Listed below are 12 films that contain calcium together with their work function and surface energy. These values were obtained from PBE calculations in SIESTA.

```json
[
  {"crystal": "CaCo2Ge2(101)", "crystal structure": "I4/mmm", "film": "7.4 Å", "work function (eV)": 4.118, "surface energy (J/m²)": 1.55},
  {"crystal": "CaSc2CO2(100)", "crystal structure": "I4/mmm", "film": "5.9 Å", "work function (eV)": 1.534, "surface energy (J/m²)": 1.31},
  {"crystal": "CaGa2(11-20)", "crystal structure": "P6/mmm", "film": "10.8 Å", "work function (eV)": 3.687, "surface energy (J/m²)": 1.03},
  {"crystal": "CaAlSi(11-20)", "crystal structure": "P-6m2", "film": "12.6 Å", "work function (eV)": 3.895, "surface energy (J/m²)": 1.01},
  {"crystal": "Ca2Ag7(001)", "crystal structure": "Cmcm", "film": "14.3 Å", "work function (eV)": 3.596, "surface energy (J/m²)": 0.88},
  {"crystal": "CaSiGe(11-20)", "crystal structure": "R3m", "film": "5.9 Å", "work function (eV)": 3.292, "surface energy (J/m²)": 0.87},
  {"crystal": "Ca2P(11-20)", "crystal structure": "R-3m", "film": "18.7 Å", "work function (eV)": 2.563, "surface energy (J/m²)": 0.70},
  {"crystal": "Ca2InN(001)", "crystal structure": "Cmcm", "film": "7.5 Å", "work function (eV)": 2.538, "surface energy (J/m²)": 0.69},
  {"crystal": "Ca2As(100)", "crystal structure": "I4/mmm", "film": "9.2 Å", "work function (eV)": 1.606, "surface energy (J/m²)": 0.66},
  {"crystal": "CaAg4Bi2(10-10)", "crystal structure": "R-3m", "film": "5.6 Å", "work function (eV)": 3.938, "surface energy (J/m²)": 0.64},
  {"crystal": "CaGa2GeTe(11-20)", "crystal structure": "P6_3mc", "film": "6.4 Å", "work function (eV)": 3.694, "surface energy (J/m²)": 0.61},
  {"crystal": "CaGa3Si(100)", "crystal structure": "I4mm", "film": "6.8 Å", "work function (eV)": 3.777, "surface energy (J/m²)": 0.55}
]
```

The highest surface energy in the table belongs to CaCo2Ge2(101) (1.55 J/m²). The lowest belongs to CaGa3Si(100) (0.55 J/m²). Comparing surface energy with work function across the table does not reveal a consistent trend.